Below you will find 9 chlorine vacancies. Their outward shift of the neighbours and maximum atomic spin moment were calculated with PBE, and the unnamed code was the program used.

| crystal | crystal structure | defect | mean outward shift of neighbours (Å) | max. spin moment of an atom (μB) |
|---|---|---|---|---|
| Ba2BiSbCl2O4 | Amm2 | Cl vacancy (21-fold site), cell of 29 atoms | 0.00 | 0.02 |
| Cs2Rb2BrCl3 | Pmm2 | Cl vacancy (next to 2 Br, 4 Cl, 4 Cs and 4 Rb), +0.8% biaxial strain in the (100) plane, cell of 31 atoms | 0.02 | 0.02 |
| Cs2SnCl6 | Fm-3m | Cl vacancy, cell of 35 atoms | 0.02 | 0.18 |
| CsRbNi2Cl6 | P-6m2 | Cl vacancy (site 2 of 2), cell of 29 atoms | 0.13 | 1.48 |
| Cs2CoNiCl6 | P-3m1 | Cl vacancy, cell of 29 atoms | 0.17 | 2.48 |
| Cs2Tl2Cl3F3 | R3m | Cl vacancy, cell of 29 atoms | -0.12 | 0.15 |
| Ba3CaCl4F4 | I4mm | Cl vacancy (13-fold site), cell of 23 atoms | -0.07 | 0.02 |
| CoCl2 | – | Cl vacancy, sheet, cell of 35 atoms | 0.27 | 2.48 |
| KSn2Cl5 | I4/mcm | Cl vacancy (1-fold site), cell of 31 atoms | -0.51 | 0.13 |

One trend stands out: when the maximum atomic spin moment is larger, the outward shift of the neighbours is in most cases larger too. Looking closely, the Cl vacancy in Cs2Tl2Cl3F3 and the Cl vacancy in Cs2Rb2BrCl3 do not fit the pattern. The maximum atomic spin moment is 0.15 μB for the Cl vacancy in Cs2Tl2Cl3F3 and 0.02 μB for the Cl vacancy in Cs2Rb2BrCl3, while the outward shift of the neighbours is -0.12 Å for the Cl vacancy in Cs2Tl2Cl3F3 and 0.02 Å for the Cl vacancy in Cs2Rb2BrCl3, so the outward shift of the neighbours of the Cl vacancy in Cs2Tl2Cl3F3 is smaller. For a further exception, take the Cl vacancy in KSn2Cl5 and the Cl vacancy in Ba2BiSbCl2O4. You would expect the Cl vacancy in KSn2Cl5, with the larger maximum atomic spin moment of 0.13 μB against 0.02 μB, to follow the trend. Its outward shift of the neighbours, however, is smaller: -0.51 Å for the Cl vacancy in KSn2Cl5 compared with 0.00 Å for the Cl vacancy in Ba2BiSbCl2O4.